Calculated quantities: ionisation energy, band gap and electron affinity. Set: 10 films with (100) faces. Method: PBE. Program: CP2K. Prior to these calculations, all structures were relaxed with PBEsol.

```
crystal          crystal structure    film  ionisation energy (eV)  band gap (eV)  electron affinity (eV)
ZrHfO4(100)                  I-4m2   8.0 Å                     6.9           3.99                    2.88
NbAlO4(100)                   C2/m   5.8 Å                     7.6           3.62                    3.97
SrTiO3(100)                 I4/mcm   5.5 Å                     5.5           3.18                    2.30
ZrGeO4(100)                  I-4m2   5.7 Å                     6.3           2.64                    3.67
Cd2PbS3(100)                  Imm2   8.4 Å                     5.0           1.78                    3.22
YSc2InN4(100)                I-4m2   6.9 Å                     3.7           0.89                    2.83
Ga5SbAs2P2(100)              I-4m2   4.0 Å                     4.6           0.78                    3.83
Ga3Sb2As(100)                I-4m2   4.2 Å                     4.8           0.77                    4.02
Al4GaAs5(100)                  I-4   9.0 Å                     4.9           0.55                    4.35
Pb5TeSe4(100)                 C2/m  18.9 Å                     4.4           0.52                    3.85
```

Crystals with a higher ionisation energy mostly have a larger band gap as well. Al4GaAs5(100) and YSc2InN4(100) deviate from this tendency. Al4GaAs5(100) has the higher ionisation energy of the two (4.9 eV against 3.7 eV), yet its band gap is smaller than that of YSc2InN4(100) (0.55 eV against 0.89 eV). Averaged over the 4 crystals that contain oxygen, the band gap is 3.36 eV. Averaged over the rest, it is 0.88 eV. Of all entries, ZrHfO4(100) has the largest band gap, 3.99 eV, and Pb5TeSe4(100) the smallest, 0.52 eV.